**Films with (010) faces that contain silicon: calculated density of states near the Fermi level and work function**

The table below gives the density of states near the Fermi level and work function for 12 films with (010) faces that contain silicon. All values were obtained from PBEsol calculations carried out in SIESTA.

\begin{tabular}{lrrrr}
\hline
crystal & crystal structure & film & DOS within 0.2 eV of the Fermi level (states/eV per atom) & work function (eV) \\
\hline
PdPtSi2(010) & Pmc2\_1 & 18.0 Å & 0.416 & 4.76 \\
TiPdSi2(010) & Pmc2\_1 & 9.5 Å & 0.558 & 4.60 \\
TiTaSi4(010) & Amm2 & 7.1 Å & 0.449 & 4.48 \\
WMoSi4(010) & Cmmm & 11.7 Å & 0.379 & 4.43 \\
TiNbSi4(010) & Amm2 & 7.0 Å & 0.497 & 4.41 \\
TiVSi4(010) & Amm2 & 7.0 Å & 0.522 & 4.34 \\
HfTiSi4(010) & Amm2 & 5.4 Å & 0.810 & 4.31 \\
CoCuSiGe(010) & Pmc2\_1 & 5.7 Å & 0.769 & 4.03 \\
Zr2SiC(010) & Pmc2\_1 & 5.0 Å & 0.793 & 3.81 \\
TiSi(010) & Cmmm & 6.2 Å & 0.753 & 3.38 \\
Y2Sc4Pt9Si6(010) & – & 13 Å, Y at the surface & 0.401 & 2.82 \\
La2Sc4Pt9Si6(010) & – & 13 Å, La at the surface & 0.377 & 2.01 \\
\hline
\end{tabular}

The density of states near the Fermi level ranges from 0.377 states/eV per atom for La2Sc4Pt9Si6(010) to 0.810 states/eV per atom for HfTiSi4(010). The work function does not follow the density of states near the Fermi level in any clear way across the table. A mean density of states near the Fermi level of 0.398 states/eV per atom is found for the 3 crystals that contain platinum, and one of 0.614 states/eV per atom for all others.